Defect formation energy, maximum gap near the Fermi level and outward shift of the neighbours in a set of point defects in crystals that contain aluminium

The table lists 14 point defects in crystals that contain aluminium with their defect formation energy, maximum gap near the Fermi level and outward shift of the neighbours, calculated with PBE in VASP.

```
crystal	crystal structure	defect	defect formation energy (eV)	max. gap near the Fermi level (eV)	mean outward shift of neighbours (Å)
Al3GaO6	Cm	Al vacancy (site 2 of 3), cell of 29 atoms	12.02	3.49	0.20
Al2GaInN4	I-4	In vacancy, cell of 31 atoms	5.19	0.79	0.27
Al5CuS8	F-43m	Al vacancy (6-fold site), cell of 27 atoms	4.92	1.62	0.03
AlInO3	Cm	In-on-Al antisite (6-fold site), cell of 30 atoms	3.49	1.66	0.20
AlGa2P3	P3m1	P vacancy (site 4 of 6), cell of 35 atoms	3.31	0.64	-0.19
Al5GaIn2N8	P3m1	In-on-Al antisite (site 5 of 5), cell of 48 atoms	3.04	0.96	0.21
InAlN2	I-42d	N vacancy, cell of 31 atoms	2.95	1.50	0.22
AlGaInN3	P3m1	In-on-Ga antisite, −1.5% biaxial strain in the (0001) plane, cell of 24 atoms	1.54	0.69	0.14
AlGa3P4	P3m1	Ga-on-Al antisite, cell of 32 atoms	0.43	1.37	0.01
GaAlP2	R3m	Ga-on-Al antisite, cell of 28 atoms	0.42	1.63	0.01
AlGaIn2P4	P-42m	In-on-Ga antisite, cell of 32 atoms	0.32	1.22	0.14
ScAlGa2N4	P3m1	Al-on-Ga antisite (site 1 of 2), cell of 32 atoms	-1.81	2.50	-0.05
AlGaIn2N4	Cm	Al-on-In antisite (site 1 of 2), cell of 32 atoms	-2.73	0.83	-0.19
AlGa3In2N6	P3m1	Al-on-In antisite (site 1 of 2), cell of 36 atoms	-3.46	0.68	-0.21
```

The highest defect formation energy belongs to the Al vacancy in Al3GaO6, at 12.02 eV. The lowest belongs to the Al-on-In antisite in AlGa3In2N6, at -3.46 eV. A larger outward shift of the neighbours tends to go with a higher defect formation energy in this table. The In-on-Ga antisite in AlGaIn2P4 and the P vacancy in AlGa2P3 go against this tendency: the In-on-Ga antisite in AlGaIn2P4 has the larger outward shift of the neighbours (0.14 Å against -0.19 Å), yet its defect formation energy, 0.32 eV, is lower than that of the P vacancy in AlGa2P3, 3.31 eV. Another exception is the N vacancy in InAlN2 compared with the Al vacancy in Al5CuS8. Although the N vacancy in InAlN2 has the larger outward shift of the neighbours, 0.22 Å against 0.03 Å for the Al vacancy in Al5CuS8, it has a lower defect formation energy: 2.95 eV against 4.92 eV. The defects are neutral, and their energies refer to atoms exchanged with the pure elements.